### Films with (001) faces and their calculated work function and density of states near the Fermi level

The table below gives the work function and density of states near the Fermi level of 7 films with (001) faces, as calculated with r2SCAN in GPAW. All structures used here were first relaxed with LDA.

```
crystal	crystal structure	film	work function (eV)	DOS within 0.2 eV of the Fermi level (states/eV per atom)
Ti2Al3Ge(001)	–	12 Å, Ge at the surface	3.84	0.5
HfGe2(001)	Cmcm	3.7 Å	4.38	0.7
Ru(001)	fcc	5.6 Å	4.92	1.6
Al5Cu(001)	–	13 Å, Al at the surface	4.18	0.3
TiSiGe(001)	C2/c	10.7 Å	3.88	0.6
TiAl2(001)	–	12 Å, Al at the surface	4.34	0.4
NbSi2(001)	I4/mmm	4.1 Å	4.36	0.6
```

Taken as a whole, the table shows a higher density of states near the Fermi level for crystals whose work function is larger. Compare Al5Cu(001) and Ti2Al3Ge(001): the work function is larger for Al5Cu(001) (4.18 eV against 3.84 eV), whereas the density of states near the Fermi level of Al5Cu(001) is lower (0.3 states/eV per atom against 0.5 states/eV per atom). This does not follow the tendency. TiAl2(001) and TiSiGe(001) also run counter to the general trend: with 4.34 eV against 3.88 eV, TiAl2(001) has the larger work function, while its density of states near the Fermi level (0.4 states/eV per atom) is lower than that of TiSiGe(001) (0.6 states/eV per atom).